## A table of sheets that contain scandium and their energy above the bulk, layer spacing and mean nearest-neighbour distance

Here we look at 8 sheets that contain scandium. For each one, the table gives the energy above the bulk, layer spacing and mean nearest-neighbour distance, calculated with PBE+D3(BJ) using VASP.

| crystal | form | energy above the bulk (J/m²) | layer spacing (Å) | mean nearest-neighbour distance (Å) |
|---|---|---|---|---|
| ScAlO3 | 3 layers | 1.68 | 6.8507 | 1.861 |
| ScGaO3 | 2 layers | 0.93 | 6.9488 | 1.908 |
| ScGaS3 | 2 layers | 0.57 | 9.0437 | 2.340 |
| ScBiTeSe2 | 2 layers | 0.53 | 9.7091 | 2.834 |
| Sc2Sb2Te5Se | 2 layers | 0.43 | 10.3040 | 2.878 |
| ScCuAsCl | 2 layers | 0.42 | 7.0365 | 2.464 |
| LaScTe3 | 3 layers | 0.41 | 10.5827 | 2.884 |
| Sc2Sb2Te3S3 | 2 layers | 0.38 | 9.6945 | 2.656 |

The largest layer spacing belongs to LaScTe3 (10.5827 Å), and the smallest to ScAlO3 (6.8507 Å). As a general tendency, the layer spacing is larger where the mean nearest-neighbour distance is larger. ScCuAsCl and ScGaS3 go against this. With 2.464 Å, ScCuAsCl has the larger mean nearest-neighbour distance (for ScGaS3 it is 2.340 Å), but the layer spacing of ScCuAsCl, 7.0365 Å, is smaller than that of ScGaS3, 9.0437 Å. We can split the table into two groups: 4 crystals that contain tellurium, with a mean layer spacing of 10.0726 Å, and the rest, with a mean of 7.4699 Å.